### Computed maximum atomic spin moments for a set of crystals of space group R-3m

The maximum atomic spin moments shown for these 12 crystals of space group R-3m are calculated values, obtained with r2SCAN in VASP. Before these calculations, the crystal structures were relaxed with PBEsol. Unlike the other columns, the mean atomic mass comes straight from the formula rather than from the calculations.

```
crystal    max. spin moment of an atom (μB)  mean atomic mass (u)
Sc2Fe17C3                               2.8                 48.88
MnO                                     4.4                 35.47
NaVO2                                   1.8                 26.48
MnS                                     4.3                 43.50
KNdTe2                                  2.7                109.63
MnTe                                    4.2                 91.27
KGdS2                                   6.8                 65.12
Mn3PtN                                  3.2                 74.78
MnSe                                    4.3                 66.95
KGdO2                                   6.7                 57.09
GdYP2                                   6.8                 77.03
FePd                                    3.1                 81.13
```

In this table, mean atomic mass and maximum atomic spin moment show no clear relation. Those that contain gadolinium, 3 in all, reach a mean maximum atomic spin moment of 6.8 μB, while the remaining crystals average 3.4 μB.